### Phosphorus-doped crystals and their calculated density of states near the Fermi level and substitution energy

Calculated values of the density of states near the Fermi level and substitution energy for 21 phosphorus-doped crystals are summarized below. The calculations used r2SCAN+D3(BJ) as implemented in VASP.

```
crystal      crystal structure                     defect  DOS within 0.4 eV of the Fermi level (states/eV per atom)  substitution energy (eV)
SnO                     P4/nmm  P-doped, cell of 32 atoms                                                      0.099                       5.2
HfTeS                     P3m1  P-doped, cell of 27 atoms                                                      0.117                       1.8
In3Se4                    R-3m  P-doped, cell of 28 atoms                                                      0.130                       1.4
Pt3SnSe6S2                P3m1  P-doped, cell of 48 atoms                                                      0.145                       0.6
TiMoS4                     R3m  P-doped, cell of 24 atoms                                                      0.176                       2.4
ZrHf2Te2Se4               P3m1  P-doped, cell of 36 atoms                                                      0.179                       1.9
ZrPt2Se6                 P-3m1  P-doped, cell of 36 atoms                                                      0.184                       0.8
AuSe                      C2/m  P-doped, cell of 24 atoms                                                      0.199                       0.8
TiSnSe4                   P2/m  P-doped, cell of 24 atoms                                                      0.219                       1.5
TiPtTe2Se2                  Pm  P-doped, cell of 24 atoms                                                      0.228                       1.2
W3MoTe4S4                   Pm  P-doped, cell of 24 atoms                                                      0.234                       1.2
Sn2TeSeS2                   Cm  P-doped, cell of 24 atoms                                                      0.239                       1.9
NbW3Se6S2                 P3m1  P-doped, cell of 36 atoms                                                      0.298                       1.4
NbMoSe3S                  P3m1  P-doped, cell of 24 atoms                                                      0.327                       2.0
Ta2W2TeS7                 P3m1  P-doped, cell of 36 atoms                                                      0.339                       2.2
TiMoTe2S2                 P3m1  P-doped, cell of 24 atoms                                                      0.392                       1.4
TaMoSe2S2                P-6m2  P-doped, cell of 24 atoms                                                      0.397                       2.2
TaS2                 CdI2 type  P-doped, cell of 27 atoms                                                      0.425                       1.4
WMo2SnTe8                   Pm  P-doped, cell of 24 atoms                                                      0.425                       0.4
VS2                  CdI2 type  P-doped, cell of 27 atoms                                                      0.601                       1.5
TaSe2                    P-6m2  P-doped, cell of 36 atoms                                                      0.634                       1.4
```

The data give no clear sign that the substitution energy depends on the density of states near the Fermi level. The 4 crystals that contain tantalum have a mean density of states near the Fermi level of 0.449 states/eV per atom, the others one of 0.247 states/eV per atom.

The defects are neutral, and their energies are given for atoms exchanged with the pure elements.